**Crystals of four elements, mean nearest-neighbour distance, formation energy and density**

Table of mean nearest-neighbour distance, formation energy and density, calculated with PBEsol in Quantum ESPRESSO, covering 17 crystals of four elements. Mean atomic masses were taken from the formulae and are not outputs of the runs.

```
crystal             mean nearest-neighbour distance (Å)  formation energy (eV/atom)  mean atomic mass (u)  density (g/cm³)
Na2TeH2O (Pm)                                     1.662                     −0.8469                  31.9            3.015
KLaC2O6 (C2/m)                                    1.552                     −2.2112                  29.8            3.538
Mg3Zn2CdO6 (Pm)                                   1.985                     −1.9648                  34.3            4.557
MgZn2CdSe4 (P3m1)                                 2.486                     −0.7497                  72.9            4.906
SrTi2SnO6 (P4mm)                                  2.008                     −2.7933                  39.8            5.492
Sr2TiMnO6 (Fm-3m)                                 2.056                     −2.8514                  37.4            5.530
Ti5NbC2N2 (C2)                                    2.084                     −1.1767                  38.4            5.560
ZrHfSi2O8 (C222)                                  1.827                     −2.9887                  37.8            5.582
Al4GaIn3O12 (R3)                                  1.922                     −2.3569                  35.7            5.965
Zn3HgTe3Se (R3m)                                  2.607                     −0.3302                 107.3            6.329
Ti2NbCN2 (P3m1)                                   2.124                     −1.4570                  38.1            6.392
Be2Hg3Se4S (I-4m2)                                2.433                     −0.3850                  96.8            7.035
Ag4WMoO8 (F-43m)                                  1.973                     −1.1777                  59.9            7.055
GaSiPbH (P3m1)                                    2.091                      0.2296                  76.5            7.143
Si2GePb2C3 (Fmm2)                                 2.058                      0.7514                  72.4            7.282
CdPbTeSe (R3m)                                    2.946                     −0.3916                 131.5            7.927
AlGaHg2O4 (P-3m1)                                 2.060                     −1.5494                  70.2            9.296
```

Of all entries, CdPbTeSe shows the largest mean nearest-neighbour distance (2.946 Å) and KLaC2O6 the smallest (1.552 Å). There is a general tendency here for a larger mean nearest-neighbour distance to go with a higher mean atomic mass. The trend fails for Ti2NbCN2 and Si2GePb2C3. Although the mean nearest-neighbour distance of Ti2NbCN2 is larger (2.124 Å, against 2.058 Å), its mean atomic mass is lower, at 38.1 u against 72.4 u. Mg3Zn2CdO6 and ZrHfSi2O8 likewise break the pattern. Although the mean nearest-neighbour distance of Mg3Zn2CdO6 is larger (1.985 Å against 1.827 Å), its mean atomic mass is lower (34.3 u against 37.8 u).